## Mean nearest-neighbour distance and formation energy of crystals that contain gallium

For 17 crystals that contain gallium, the mean nearest-neighbour distance and formation energy were obtained from PET-OMAD-S calculations in UPET and are collected in the following table. No calculation is involved in the mean atomic mass, which is fixed by the formula of each compound.

\begin{tabular}{lrrrr}
\hline
crystal & structure & mean atomic mass (u) & mean nearest-neighbour distance (Å) & formation energy (eV/atom) \\
\hline
LaGaBi2Br3 & P4/mmm & 124 & 2.96 & -0.66 \\
GaIn4Sb5 & I-4m2 & 114 & 2.78 & -0.08 \\
GaInSb2 & P3m1 & 107 & 2.70 & -0.08 \\
GaAgTe2 & Ima2 & 108 & 2.65 & -0.16 \\
Zn3Ga2Pt3 & Pmm2 & 115 & 2.64 & -0.38 \\
Ga2Tl2TeSe2S & Fmm2 & 108 & 2.61 & -0.48 \\
GaTlSeS & Fmmm & 96 & 2.55 & -0.57 \\
GaInAs2 & P1 & 84 & 2.50 & -0.24 \\
Al2Ga3Sb4N & Imm2 & 76 & 2.46 & -0.03 \\
AlGa7As6P2 & Cm & 64 & 2.41 & -0.34 \\
NaGaS2 & I-42d & 39 & 2.40 & -0.97 \\
Al4GaInAs2P4 & C2 & 47 & 2.40 & -0.44 \\
Ga2Se3 & Cc & 75 & 2.39 & -0.56 \\
Y3Al2GaIn2N8 & Cm & 46 & 2.17 & -0.88 \\
GaIn2N3 & Cm & 57 & 2.03 & -0.17 \\
Ga2InN3 & I-4m2 & 49 & 1.99 & -0.37 \\
Al4GaInN6 & P3m1 & 31 & 1.92 & -1.04 \\
\hline
\end{tabular}

A larger mean nearest-neighbour distance is generally accompanied by a higher mean atomic mass, although the trend is not strict. An exception is found for NaGaS2 and GaIn2N3. The mean nearest-neighbour distance of NaGaS2 is larger (2.40 Å against 2.03 Å), yet its mean atomic mass is lower (39 u against 57 u). An additional counterexample is provided by GaInSb2 relative to Zn3Ga2Pt3. The larger mean nearest-neighbour distance is found for GaInSb2 (2.70 Å, as opposed to 2.64 Å), while the mean atomic mass of GaInSb2, at 107 u, is lower than that of Zn3Ga2Pt3 at 115 u. The largest mean nearest-neighbour distance in the table is found for LaGaBi2Br3 (2.96 Å), and the smallest for Al4GaInN6 (1.92 Å).